Degree of spin polarisation near the Fermi level and density computed for crystals of space group P2/m

For 9 crystals of space group P2/m, degree of spin polarisation near the Fermi level and density were computed at the PBE level with VASP, as listed below.

```
crystal      degree of spin polarisation (%)  density (g/cm³)
MnFeCo2                                  5.4              8.2
Hf2TiVN4                                 7.7             10.1
NaV2S4                                   9.1              3.2
Fe7Co                                   29.2              8.1
ZnFe6Sn                                 36.1              8.0
MnFe2CoPt2                              50.5             12.6
Fe2Co2NiPd3                             69.6              9.7
Ni2PdPt                                 71.2             12.9
Li4FeCuO4                               98.8              3.6
```

The density is highest for Ni2PdPt at 12.9 g/cm³ and lowest for NaV2S4 at 3.2 g/cm³. The density and the degree of spin polarisation near the Fermi level do not follow each other in any clear way here.